## Minimum direct gaps of crystals that contain sulfur

We run PBE+D3(BJ) calculations in CP2K on 7 crystals that contain sulfur and collect their minimum direct gaps in the table below. The geometry comes from another method: we relax each crystal structure with PBE before computing anything else. We work out the mean atomic mass from the formula, so it isn't a result of the calculations.

\begin{tabular}{lrr}
\hline
crystal & minimum direct gap (eV) & mean atomic mass (u) \\
\hline
AgAu3S2 (C2/m) & 0.515 & 127.15 \\
AgGaS2 (I-42d) & 0.837 & 60.43 \\
Zn5TeSe2S2 (I-4m2) & 0.978 & 67.66 \\
ZnS (NiAs type) & 1.466 & 48.72 \\
AlCuS2 (I-42d) & 1.504 & 38.66 \\
RbBiS2 (R-3m) & 1.736 & 89.64 \\
La4S5O (Cm) & 2.443 & 73.19 \\
\hline
\end{tabular}

Of all these crystals, AgAu3S2 shows the smallest minimum direct gap at 0.515 eV, while La4S5O reaches 2.443 eV, the largest minimum direct gap here. In this table, mean atomic mass and minimum direct gap don't track each other in any clear way.